**Crystals that contain manganese: calculated mean nearest-neighbour distance and formation energy**

This table holds calculated values, not measured ones: the mean nearest-neighbour distance and formation energy of 14 crystals that contain manganese, obtained with PBEsol in VASP. The mean atomic mass is given by the formula and does not depend on the calculations.

```
crystal     structure  mean nearest-neighbour distance (Å)  formation energy (eV/atom)  mean atomic mass (u)
MnFe9PdPt          Pm                               2.4489                       0.067                 71.59
Mn3Co4Ni         Amm2                               2.3891                       0.017                 57.40
MnGa            P2_13                               2.4478                      -0.036                 62.33
MnCoNi9Pt        P4mm                               2.4592                      -0.041                 69.77
Mn2GaInNi4       R-3m                               2.4475                      -0.182                 66.15
Mn2CuSbSe4         Cm                               2.4397                      -0.190                 76.38
MnGeS2         P4/mmm                               2.5724                      -0.378                 47.92
MnCdSeS           R3m                               2.6383                      -0.414                 69.59
SrMn2As2        P-3m1                               2.5287                      -0.514                 69.47
Mn3SO6             R3                               1.8043                      -1.168                 29.29
MnCuO2            P-1                               1.8446                      -1.247                 37.62
Mn2MoGeO7          Cm                               1.8237                      -1.739                 35.50
LiMnO2            P-1                               1.9410                      -1.924                 23.47
Ca2TiMn2O8       C2/m                               1.9509                      -2.594                 28.15
```

As a tendency, the mean atomic mass and the mean nearest-neighbour distance rise together in this table. Compare Mn2CuSbSe4 with MnGeS2. Although Mn2CuSbSe4 has the higher mean atomic mass, 76.38 u against 47.92 u, its mean nearest-neighbour distance of 2.4397 Å is smaller than that of MnGeS2, 2.5724 Å. The mean nearest-neighbour distance ranges from 1.8043 Å for Mn3SO6 to 2.6383 Å for MnCdSeS.